This table collects calculated band gaps for 11 crystals of space group R3. The calculations used PBE and were carried out in Quantum ESPRESSO. Geometries come from a prior relaxation with PBEsol. Mean atomic masses are taken from the chemical formulas, not from the calculations.

| crystal | mean atomic mass (u) | band gap (eV) |
|---|---|---|
| ZrCdAu6Se3S3 | 123 | 0.314 |
| Li2Ta2Te3O3 | 81 | 0.000 |
| AlGa3Se6 | 71 | 0.000 |
| AlFeBi2O6 | 60 | 0.919 |
| Nb3MoO6 | 47 | 0.000 |
| SiGeSn2O6 | 43 | 2.035 |
| MgZnSn2O6 | 42 | 2.055 |
| Na2TaNbO6 | 42 | 2.692 |
| Al2Ga5BiO12 | 40 | 2.165 |
| AlInO3 | 38 | 2.465 |
| AlGa2InO6 | 38 | 2.729 |

Ranked by band gap, the crystals largely fall in the reverse order in mean atomic mass, but the match is not exact. One exception is ZrCdAu6Se3S3 compared with AlGa3Se6. Its band gap of 0.314 eV exceeds the 0.000 eV of AlGa3Se6, while its mean atomic mass of 123 u is higher than the 71 u of AlGa3Se6.